For 13 crystals of space group Pm we compute the volume per atom and minimum optical phonon frequency with PET-OMat-S in UPET 0.3.1. The table gives the values.

\begin{tabular}{lrr}
\hline
crystal & volume per atom (Å³) & min. optical phonon at Γ (cm⁻¹) \\
\hline
AlGaBi4Sb6 & 33.1 & -29 \\
Ge12SnC3 & 19.6 & 31 \\
Zn3Pd3GeSn & 16.1 & 46 \\
Si7Ge3SnC5 & 14.4 & 46 \\
Pt5IrSi5Ge & 15.0 & 55 \\
PdPtIr2Si4 & 14.9 & 65 \\
TiNiSiGe & 14.4 & 84 \\
PdRu3Ge4 & 15.3 & 87 \\
CoPd3Si2Ge2 & 15.0 & 93 \\
Co8Si7Ge & 11.9 & 100 \\
Ni2IrMoSi4 & 13.4 & 114 \\
Si8GeC7 & 11.5 & 118 \\
Fe3NiB4 & 7.9 & 193 \\
\hline
\end{tabular}

- The volume per atom is largest for AlGaBi4Sb6, at 33.1 Å³, and smallest for Fe3NiB4, at 7.9 Å³.
- The table shows a tendency for the volume per atom to decrease as the minimum optical phonon frequency increases.
- PdRu3Ge4 departs from this tendency. Its minimum optical phonon frequency is higher than that of Si7Ge3SnC5 (87 cm⁻¹ against 46 cm⁻¹), but its volume per atom is larger (15.3 Å³ against 14.4 Å³).

We list imaginary phonon frequencies as negative numbers. Any negative entry therefore means that the structure is unstable in the given form.